The table below gives the band gap, surface energy and ionisation energy of 10 films with (001) faces, calculated with PBEsol in Quantum ESPRESSO.

```
crystal,crystal structure,film,band gap (eV),surface energy (J/m²),ionisation energy (eV)
Mg2ZnO3(001),Immm,13.5 Å,1.49,2.174,4.38
HfTiO4(001),P2_1,5.1 Å,2.90,2.506,4.71
ZrHfO4(001),P2/c,5.3 Å,3.78,1.286,5.93
RbCl(001),rock salt,9.8 Å,4.80,0.116,6.05
LiNbO3(001),C2/c,14.7 Å,2.76,2.278,6.26
MnO2(001),Pnma,4.6 Å,0.54,0.719,6.51
RbTcO4(001),I4_1/a,6.5 Å,3.65,0.130,7.44
ZnWO4(001),P2/c,7.4 Å,2.07,1.153,7.60
NaPF6(001),Fm-3m,3.9 Å,7.18,0.104,9.13
CO2(001),P4_12_12,4.2 Å,5.37,-0.441,9.18
```

The surface energy and the ionisation energy tend to move in opposite directions: crystals with a higher surface energy mostly show a lower ionisation energy. For ZnWO4(001) and RbCl(001) the tendency is reversed. The surface energy is 1.153 J/m² for ZnWO4(001) and 0.116 J/m² for RbCl(001), while the ionisation energy is 7.60 eV and 6.05 eV, so that the ionisation energy of ZnWO4(001) is higher despite its higher surface energy. In the table, CO2(001) has the highest ionisation energy and Mg2ZnO3(001) the lowest ionisation energy, with values of 9.18 eV and 4.38 eV respectively.